### Calculated band gap and electronic permittivity of crystals of space group Fm-3m that contain chlorine

6 crystals of space group Fm-3m that contain chlorine listed. Their band gap and electronic permittivity were calculated with LDA, run in Quantum ESPRESSO. Relaxation was done separately, with PBEsol.

\begin{tabular}{lrr}
\hline
crystal & band gap (eV) & electronic relative permittivity \\
\hline
Cs2NaLaCl6 & 4.984 & 2.834 \\
CsKCd2Cl6 & 1.480 & 3.554 \\
Cs2TeCl6 & 2.520 & 3.443 \\
Cs2NaYCl6 & 4.930 & 2.889 \\
Cs2PtCl6 & 1.871 & 3.297 \\
Cs2LiLaCl6 & 4.820 & 3.058 \\
\hline
\end{tabular}

Crystals with a higher electronic permittivity mostly have a smaller band gap. Not without exceptions. Cs2TeCl6 is an exception with respect to Cs2PtCl6. Its electronic permittivity is higher (3.443 against 3.297), but its band gap is larger (2.520 eV against 1.871 eV).